## Formation energy, mean nearest-neighbour distance, maximum atomic spin moment and density of states near the Fermi level of crystals of three elements

Calculations with LDA, run in the unnamed code, provide the formation energy, mean nearest-neighbour distance, maximum atomic spin moment and density of states near the Fermi level of the 6 crystals of three elements in the table below.

```
crystal   structure  formation energy (eV/atom)  mean nearest-neighbour distance (Å)  max. spin moment of an atom (μB)  DOS within 0.2 eV of the Fermi level (states/eV per atom)
Al2CoCu      P4/mmm                      −0.461                               2.4508                               0.0                                                        0.5
Co2Ni2Pd       I4mm                       0.060                               2.4276                               1.7                                                        1.2
MnNiGe     P6_3/mmc                      −0.213                               2.3714                               2.3                                                        0.6
MnRuGe     P6_3/mmc                      −0.070                               2.4545                               2.4                                                        0.6
FeCo5Pd2       P3m1                       0.095                               2.4349                               2.5                                                        1.0
MnZnS2       P4/mmm                      −0.498                               2.4447                               3.5                                                        0.4
```

The lowest formation energy belongs to MnZnS2 (−0.498 eV/atom), the highest formation energy to FeCo5Pd2 (0.095 eV/atom). When we move to crystals whose formation energy is higher, the density of states near the Fermi level mostly becomes higher too. The tendency does not hold for FeCo5Pd2 and Co2Ni2Pd. Although FeCo5Pd2 has a higher formation energy (0.095 eV/atom against 0.060 eV/atom), its density of states near the Fermi level is lower than that of Co2Ni2Pd (1.0 states/eV per atom against 1.2 states/eV per atom).